**Calculated work function and density of states near the Fermi level of films with (111) faces**

The table below lists the calculated work function and density of states near the Fermi level of 7 films with (111) faces. All values were obtained with LDA in Quantum ESPRESSO. Structural relaxation had been done separately, with PBE, prior to the calculations reported here.

```
crystal,crystal structure,film,work function (eV),DOS within 0.2 eV of the Fermi level (states/eV per atom)
Au(111),fcc,21.6 Å,5.604,0.312
Ti2Ta(111),–,"14 Å, Ta at the surface",5.178,1.679
Ru(111),fcc,4.4 Å,5.375,1.429
NiSi2(111),fluorite,15.7 Å,4.793,0.332
Co3Cu2(111),–,"10 Å, Cu at the surface",5.362,0.863
HfIr3(111),Cu3Au type,9.2 Å,5.153,1.095
Ir2P(111),antifluorite,19.4 Å,5.334,0.376
```

The highest density of states near the Fermi level in the table belongs to Ti2Ta(111), at 1.679 states/eV per atom, and the lowest to Au(111), at 0.312 states/eV per atom. In this table, the work function and the density of states near the Fermi level show no clear relation to each other. Although Ru(111) and Co3Cu2(111) are very close in work function, at 5.375 eV and 5.362 eV, their values of the density of states near the Fermi level, 1.429 states/eV per atom and 0.863 states/eV per atom, are clearly apart.